The table below gives band gaps for 7 crystals that contain arsenic, calculated with vdW-DF3-opt2 using Quantum ESPRESSO. The atomic positions and cell shapes were taken from a prior relaxation with HSE06. The mean atomic mass is included for reference. It follows from the formula and involves no calculation of the crystal.

```
crystal        structure  mean atomic mass (u)  band gap (eV)
Cd4Si3GeAs4P4         P1                    64            0.8
MgIn2SnAs4          Aem2                    84            0.0
ZnAl4As4Se           R3m                    55            1.4
Al3Ga3Sb2As3P         Cm                    66            0.8
Cd4SiGe3As4P4         P1                    70            0.4
Cd2SiGeAs2P2          P1                    67            0.6
CdSiAsP               Cc                    62            1.2
```

Across the table, a higher mean atomic mass tends to go with a smaller band gap. Of the crystals listed, ZnAl4As4Se has the largest band gap (1.4 eV) and MgIn2SnAs4 the smallest (0.0 eV).